Calculations with LDA in the unnamed code give the mean nearest-neighbour distance, formation energy and minimum direct gap of 7 crystals that contain tantalum, collected in the table.

| crystal | mean nearest-neighbour distance (Å) | formation energy (eV/atom) | minimum direct gap (eV) |
|---|---|---|---|
| Li2TaNbO6 (C2) | 1.9634 | -2.88 | 3.73 |
| Li2TaNbO6 (C2/m) | 1.9615 | -2.88 | 3.72 |
| TaNbO5 (Pmc2_1) | 1.8449 | -2.93 | 2.74 |
| Li2TaNbO6 (P4/mmm) | 2.1037 | -2.77 | 2.08 |
| Na2TaNbO6 (P4/mmm) | 2.1170 | -2.85 | 2.05 |
| K2TaNbO6 (P4/mmm) | 2.1389 | -2.95 | 2.00 |
| Rb2TaNbO6 (P4/mmm) | 2.1601 | -2.88 | 1.93 |

Rb2TaNbO6 has the largest mean nearest-neighbour distance in the table at 2.1601 Å, while TaNbO5 has the smallest at 1.8449 Å. A larger minimum direct gap mostly goes with a smaller mean nearest-neighbour distance.

Li2TaNbO6 (C2) departs from this trend: its minimum direct gap of 3.73 eV exceeds the 2.74 eV of TaNbO5, yet its mean nearest-neighbour distance of 1.9634 Å is larger than the 1.8449 Å of TaNbO5. Along the series Li2TaNbO6 (P4/mmm) 2.1037 Å, Na2TaNbO6 2.1170 Å, K2TaNbO6 2.1389 Å, Rb2TaNbO6 2.1601 Å, where one element moves down its group, the mean nearest-neighbour distance rises at each step.